**Calculated elastic constant C13, elastic constant C44 and minimum optical phonon frequency for crystals that contain selenium**

The table lists the elastic constant C13, elastic constant C44 and minimum optical phonon frequency of 13 crystals that contain selenium. All values were calculated with Stillinger-Weber in LAMMPS 22 Jul 2025.

\begin{tabular}{lrrr}
\hline
crystal & C13 (GPa) & C44 (GPa) & min. optical phonon at Γ (cm⁻¹) \\
\hline
Zn7Se2S5 (I-4m2) & 67 & 31.6 & 47 \\
Zn5Hg3SeS7 (P3m1) & 61 & 23.5 & 25 \\
Hg6SeS5 (P-4m2) & 54 & 28.0 & 34 \\
Zn5HgSe3S3 (P3m1) & 54 & 30.6 & 37 \\
Zn7Se5S2 (R3m) & 52 & 28.2 & 33 \\
Zn3CdSe2S2 (R3m) & 48 & 30.1 & 55 \\
Zn2CdTe2Se (I-4m2) & 46 & 30.9 & 71 \\
Zn4Te3Se (R3m) & 43 & 23.6 & 45 \\
Zn2Cd3SeS4 (R3m) & 43 & 33.6 & 49 \\
Zn4CdTe2Se3 (R3m) & 41 & 22.1 & 36 \\
Hg5TeSe2S2 (R3m) & 40 & 17.4 & 26 \\
Hg8Te2Se3S3 (P3m1) & 39 & 17.0 & 16 \\
Cd6TeSe3S2 (P31m) & 30 & 29.4 & 74 \\
\hline
\end{tabular}

The highest minimum optical phonon frequency belongs to Cd6TeSe3S2, at 74 cm⁻¹. The lowest minimum optical phonon frequency belongs to Hg8Te2Se3S3, at 16 cm⁻¹. In most cases a higher elastic constant C44 goes with a higher minimum optical phonon frequency. This is a tendency, not a law. An exception: Zn7Se2S5 has a higher elastic constant C44 than Cd6TeSe3S2 (31.6 GPa against 29.4 GPa). Its minimum optical phonon frequency is lower all the same (47 cm⁻¹ against 74 cm⁻¹). The elastic constant C44 is almost equal for Zn5HgSe3S3 (30.6 GPa) and Zn2CdTe2Se (30.9 GPa). The minimum optical phonon frequency is not: 37 cm⁻¹ against 71 cm⁻¹.